Results for crystals of four elements: band gaps

We calculate band gaps for 8 crystals of four elements with r2SCAN, running GPAW 26.7.0, and list the results below. The mean atomic mass is not a calculated result. It follows directly from the formula.

```
crystal,mean atomic mass (u),band gap (eV)
Y4MgZnS8 (F-43m),50.1,1.607
HfSnPb2O6 (Fm-3m),80.8,3.059
Cd4Pb2Se3S3 (P3m1),99.8,1.578
La3Y3Nb2O14 (C2),49.7,3.319
RbLaV2O6 (Fm-3m),42.2,0.000
Sr2Ca2InBi (Pmm2),96.5,0.000
Ta2Ru3MoSi3 (Amm2),93.9,0.000
FeCoNi2B4 (Pm),34.4,0.000
```

The band gap hardly separates Y4MgZnS8 (1.607 eV) from Cd4Pb2Se3S3 (1.578 eV). The mean atomic mass does, with 50.1 u against 99.8 u. We find no clear link between the band gap and the mean atomic mass for these crystals. For the 3 entries that contain oxygen, the mean band gap comes to 2.126 eV. The other entries give 0.637 eV.